For 11 crystals of space group F-43m, the mean nearest-neighbour distance and density were calculated with SevenNet-l3i5, using SevenNet 0.13.0. The values are given in the table below. It should be noted that the mean atomic mass is taken from the formula rather than from the calculations.

| crystal | mean nearest-neighbour distance (Å) | density (g/cm³) | mean atomic mass (u) |
|---|---|---|---|
| SrSeO4 | 1.9063 | 3.58 | 38.43 |
| GeSnO4 | 1.7677 | 2.80 | 42.56 |
| KCaZrBiO6 | 2.2664 | 5.34 | 47.54 |
| NaLaHfTiO6 | 2.1395 | 6.26 | 48.43 |
| ZnIn4CdO8 | 2.1587 | 6.52 | 54.65 |
| CoNi2Ru | 2.4666 | 9.97 | 69.35 |
| ZrNi4Pd | 2.5295 | 9.16 | 72.07 |
| Li2AuSn | 2.8340 | 7.81 | 82.39 |
| Li2AuSb | 2.8680 | 7.60 | 83.15 |
| SrCrCdBiSe6 | 2.7287 | 5.45 | 93.48 |
| ErNbMo4 | 2.8154 | 9.85 | 107.33 |

Crystals with a higher density mostly have a higher mean atomic mass as well. This does not hold for CoNi2Ru and SrCrCdBiSe6. The density of CoNi2Ru is higher (9.97 g/cm³ against 5.45 g/cm³), but its mean atomic mass is lower (69.35 u against 93.48 u). Despite its heavier atoms, SrCrCdBiSe6 is less dense than CoNi2Ru. Each atom of SrCrCdBiSe6 occupies more room (28.48 Å³ against 11.55 Å³), and because density equals mean atomic mass over volume per atom, this accounts for the difference. For CoNi2Ru and ErNbMo4, the density is almost equal (9.97 g/cm³ and 9.85 g/cm³), while the mean atomic mass is clearly not (69.35 u and 107.33 u). Of the crystals listed, CoNi2Ru has the highest density, at 9.97 g/cm³, and GeSnO4 the lowest, at 2.80 g/cm³.